**The bulk modulus, transverse speed of sound and shear modulus of crystals of three elements**

The table below lists the calculated bulk modulus, transverse speed of sound and shear modulus of 19 crystals of three elements, obtained with SevenNet-l3i5 in SevenNet. The mean atomic mass is not a calculated result but follows directly from the chemical formula.

| crystal | mean atomic mass (u) | bulk modulus (GPa) | transverse speed of sound (km/s) | shear modulus (GPa) |
|---|---|---|---|---|
| AlBN2 (R3m) | 16 | 252 | 5.51 | 99.0 |
| Mg4ZnO5 (Immm) | 24 | 148 | 4.68 | 90.4 |
| Ti3NbN4 (P4/mmm) | 37 | 296 | 4.40 | 117.9 |
| YAl3F12 (Im-3m) | 25 | 104 | 4.01 | 46.5 |
| TaNbB4 (Immm) | 53 | 297 | 4.00 | 150.5 |
| TaNbN2 (P321) | 75 | 270 | 3.36 | 121.0 |
| W2MoSi6 (C222) | 70 | 209 | 2.98 | 76.3 |
| WSiGe (I4mm) | 95 | 216 | 2.94 | 94.2 |
| K2CaF4 (I4/mmm) | 28 | 36 | 2.93 | 20.5 |
| Ru2SiP (Pmc2_1) | 65 | 121 | 2.81 | 62.2 |
| AlNi2Cu (P4/mmm) | 52 | 176 | 2.75 | 56.8 |
| Hf7TiC5 (Cm) | 104 | 169 | 2.70 | 83.4 |
| CaCdF4 (C2/m) | 38 | 88 | 2.62 | 31.2 |
| V6FePt (Pm-3) | 70 | 216 | 2.50 | 55.1 |
| LaSeO (Cmce) | 78 | 73 | 2.28 | 32.1 |
| Na2BrCl (P4/mmm) | 40 | 21 | 2.10 | 11.6 |
| Zr2TeS3 (R-3m) | 68 | 38 | 1.99 | 17.3 |
| AlNiAg (R3m) | 65 | 121 | 1.96 | 26.8 |
| PdPtGe2 (Pmn2_1) | 112 | 121 | 1.50 | 24.8 |

At one end of the range sits TaNbB4, with a shear modulus of 150.5 GPa. At the other end is Na2BrCl, with 11.6 GPa. Broadly, crystals with a higher bulk modulus also tend to have a higher shear modulus. Still, there are departures from the trend, such as V6FePt and Mg4ZnO5. Here V6FePt has the higher bulk modulus, at 216 GPa against 148 GPa, while its shear modulus is lower, at 55.1 GPa against 90.4 GPa.